Work function and density of states near the Fermi level of films with (10-10) faces

Listed here are 12 films with (10-10) faces together with their work function and density of states near the Fermi level, each value having been calculated at the PBEsol level in PySCF 2.15.1.

```
crystal,crystal structure,film,work function (eV),DOS within 0.2 eV of the Fermi level (states/eV per atom)
AlAg(10-10),R-3m,5.9 Å,4.335,0.35
WMoGe2(10-10),P-3m1,5.4 Å,4.755,0.60
Al(10-10),hcp,4.9 Å,4.474,0.47
Hf(10-10),hcp,11.0 Å,4.137,1.28
Pd3Te4Se2(10-10),–,"10 Å, Se at the surface",5.312,0.43
SiC(10-10),NiAs type,12.4 Å,5.949,0.36
TiReSi(10-10),–,"8 Å, Re at the surface",4.682,0.77
Ti2ReWSi2(10-10),–,"8 Å, W at the surface",4.664,0.88
Pd3Te4S2(10-10),–,"10 Å, S at the surface",5.552,0.54
IrSn(10-10),NiAs type,3.5 Å,4.741,1.04
In3Ag2(10-10),P-3m1,12.2 Å,4.224,0.47
MoP(10-10),NiAs type,11.1 Å,5.017,0.51
```

In these data the density of states near the Fermi level shows no consistent dependence on the work function. At the upper end of the range of work functions stands SiC(10-10) with 5.949 eV, and at the lower end Hf(10-10) with 4.137 eV. For WMoGe2(10-10) the work function is 4.755 eV and for IrSn(10-10) it is 4.741 eV, nearly the same value, but the density of states near the Fermi level is 0.60 states/eV per atom for the former and 1.04 states/eV per atom for the latter.